This table collects calculated values of Poisson's ratio, shear modulus, Debye temperature and band gap for 8 crystals that contain cadmium. The calculations used PBEsol as implemented in VASP 6.6.1. Measured band gaps are usually larger than those calculated with PBEsol.

| crystal | structure | Poisson's ratio | shear modulus (GPa) | elastic Debye temperature (K) | band gap (eV) |
|---|---|---|---|---|---|
| Be4CdSe4S | Imm2 | 0.27 | 42 | 381.8 | 2.2 |
| ZnCdHgS3 | Imm2 | 0.36 | 21 | 224.2 | 0.6 |
| CdPb3Se2S2 | I4/mmm | 0.29 | 29 | 217.9 | 0.0 |
| ZnCd3TeSe2S | Amm2 | 0.36 | 16 | 191.5 | 0.0 |
| CdPtS2 | P4/mmm | 0.35 | 40 | 272.8 | 0.0 |
| HfCd2 | cubic Laves | 0.30 | 50 | 259.6 | 0.0 |
| CdHg4Te5 | Imm2 | 0.35 | 14 | 141.2 | 0.0 |
| Ca3Tl2Cd | P-3m1 | 0.26 | 22 | 200.3 | 0.0 |

The shear modulus broadly follows the Debye temperature. Be4CdSe4S and HfCd2 form an exception. The Debye temperature of Be4CdSe4S (381.8 K) is higher than that of HfCd2 (259.6 K). Even so, the shear modulus of Be4CdSe4S (42 GPa) is lower than that of HfCd2 (50 GPa). At 50 GPa, the shear modulus of HfCd2 is the highest in the table. At the other end stands CdHg4Te5, with 14 GPa.